**Calculated defect formation energy, outward shift of the neighbours and maximum shift of a host atom of point defects in crystals that contain tellurium**

Table contents: defect formation energy, outward shift of the neighbours and maximum shift of a host atom of 13 point defects in crystals that contain tellurium, from SevenNet-l3i5 calculations performed with SevenNet.

```
crystal       crystal structure                                                              defect  defect formation energy (eV)  mean outward shift of neighbours (Å)  max. shift of a host atom (Å)
Ge2TeS                       Cm                                  Te-on-S antisite, cell of 36 atoms                          0.42                                  0.23                          0.243
Mg2Cd4TeS5                 P3m1                                 Cd-on-Te antisite, cell of 48 atoms                          2.62                                  0.15                          0.335
MgZnTeSe                   P3m1                                 Mg-on-Zn antisite, cell of 36 atoms                         -1.16                                  0.08                          0.091
Al2In2Te3Se3                  –  Te-on-Se antisite (next to 1 Al and 2 In), sheet, cell of 20 atoms                          0.64                                  0.07                          0.076
GaInTe2                    P2/m                   In-on-Ga antisite (site 1 of 2), cell of 24 atoms                         -0.16                                  0.05                          0.111
Sb4Te5Se                     Cm                          Te vacancy (site 5 of 5), cell of 29 atoms                          0.89                                  0.00                          0.178
Sb2TeSe2                      –                          Sb-on-Se antisite, sheet, cell of 35 atoms                          0.64                                 -0.05                          0.233
GeSb2Te4                   R-3m         Sb-on-Te antisite (next to 3 Ge and 3 Te), cell of 28 atoms                          0.38                                 -0.06                          0.409
Zn4TeSeS2                   R3m                                        Se vacancy, cell of 31 atoms                          3.41                                 -0.07                          1.327
GaCuHg2Te4                  I-4                                        Te vacancy, cell of 31 atoms                          1.62                                 -0.31                          1.906
GeTe                        R3m                                        Te vacancy, cell of 31 atoms                          2.04                                 -0.38                          0.844
Zn3TeSeS                   P3m1                                        Te vacancy, cell of 23 atoms                          2.60                                 -0.40                          0.772
Cd3TeSeS                   P3m1                          Te vacancy (site 2 of 2), cell of 35 atoms                          2.11                                 -0.43                          0.753
```

The defect formation energy of the Se vacancy in Zn4TeSeS2, 3.41 eV, is the maximum of the set. The minimum, -1.16 eV, belongs to the Mg-on-Zn antisite in MgZnTeSe. The data show a general trend of defect formation energy rising with maximum shift of a host atom.

For the Sb-on-Te antisite in GeSb2Te4 and the Te vacancy in Sb4Te5Se the trend does not hold: the Sb-on-Te antisite in GeSb2Te4 has the larger maximum shift of a host atom (0.409 Å, 0.178 Å for the Te vacancy in Sb4Te5Se), and its defect formation energy of 0.38 eV is lower than the 0.89 eV of the Te vacancy in Sb4Te5Se. Another exception concerns the Te vacancy in GaCuHg2Te4 and the Cd-on-Te antisite in Mg2Cd4TeS5. Although the Te vacancy in GaCuHg2Te4 has the larger maximum shift of a host atom of the two (1.906 Å against 0.335 Å), the defect formation energy of the Te vacancy in GaCuHg2Te4 is lower (1.62 eV against 2.62 eV). The defects considered carry no charge, and the elemental phases serve as the source and sink of exchanged atoms.